Comparing maximum zone-centre phonon frequency without LO shift, elastic constant C44 and volume per atom across crystals of four elements

Below are 13 crystals of four elements. Their maximum zone-centre phonon frequency without LO shift, elastic constant C44 and volume per atom come from calculations with PBE in VASP 6.6.1. The volumes here come from PBE, which usually gives slightly larger volumes than measured. The densities are then slightly too low.

```
crystal     structure  max. phonon at Γ, no LO shift (cm⁻¹)  C44 (GPa)  volume per atom (Å³)
Li2PbTeO6          R3                                 664.0      69.08                11.419
BaSnSO6         F-43m                                 677.4      86.09                12.690
ScInCu2O4       P-3m1                                 699.5      19.29                13.673
B4SbAsP2          R3m                                 779.1     109.40                13.901
ZrPtRuSi2       I-4m2                                 533.3      73.50                15.792
Ti2SnPbO6         R-3                                 631.3      20.03                15.916
GaCo4AuS8       F-43m                                 420.8      56.29                16.265
KNbAg2S4        I-42m                                 401.4       9.46                25.990
Ge2SnTeSe2       P3m1                                 179.0      24.97                26.862
Cd5Te2SeS2      I-4m2                                 246.8      20.70                30.638
SnPbTeS        P4/mmm                                  98.7      15.61                30.673
CsCaIBr2       P4/mmm                                 178.6       6.08                41.720
CsBa2AsBr2      P-6m2                                 151.6       9.09                42.569
```

- Crystals with a higher elastic constant C44 mostly have a smaller volume per atom. This is a trend, not a strict rule.
- The trend does not hold for GaCo4AuS8 and ScInCu2O4. GaCo4AuS8 has an elastic constant C44 of 56.29 GPa and ScInCu2O4 one of 19.29 GPa. Still, the volume per atom of GaCo4AuS8 is larger: 16.265 Å³ against 13.673 Å³.
- B4SbAsP2 has the highest elastic constant C44 in the table, at 109.40 GPa. CsCaIBr2 has the lowest elastic constant C44, at 6.08 GPa.